Computed density and volume per atom for crystals of space group Cm

The following table gives the density and volume per atom of 17 crystals of space group Cm, as calculated with SevenNet-0 in SevenNet 0.13.0. The mean atomic mass required no calculation of the crystal and was obtained from the formula alone.

```
crystal	density (g/cm³)	mean atomic mass (u)	volume per atom (Å³)
NaZr2HO5	3.970	31.83	13.313
Zn4SeS3	4.301	54.58	21.073
Sc3MnBC3	4.197	29.58	11.704
HfCdO3	8.741	67.78	12.877
Al2Ga2AsP3	3.480	45.16	21.549
Si2GeSn	4.207	61.88	24.424
WSiGe	10.808	94.85	14.573
Fe2BiSbO6	6.294	53.84	14.206
Fe2CoPdB2	8.377	49.78	9.867
SiC	3.133	20.05	10.625
SiSn	4.481	73.40	27.200
Ge2Sb2Te5	5.808	114.09	32.619
GaAlSb2	4.679	85.06	30.186
SiGeN2O	3.678	28.95	13.068
CoNiCuRh	9.748	71.02	12.098
Hf2GeSnO8	6.731	56.36	13.903
Al5InN6	4.034	27.81	11.450
```

The volume per atom was largest for Ge2Sb2Te5, at 32.619 Å³, and smallest for Fe2CoPdB2, at 9.867 Å³. A tendency was apparent for the mean atomic mass to be higher in crystals whose volume per atom was larger.

This did not hold for Al2Ga2AsP3 and CoNiCuRh. The volume per atom of Al2Ga2AsP3, 21.549 Å³, exceeded that of CoNiCuRh, 12.098 Å³, but the mean atomic mass of Al2Ga2AsP3 was lower, at 45.16 u against 71.02 u. The crystals HfCdO3 and SiGeN2O had nearly the same volume per atom (12.877 Å³ and 13.068 Å³) but clearly different values of mean atomic mass (67.78 u and 28.95 u).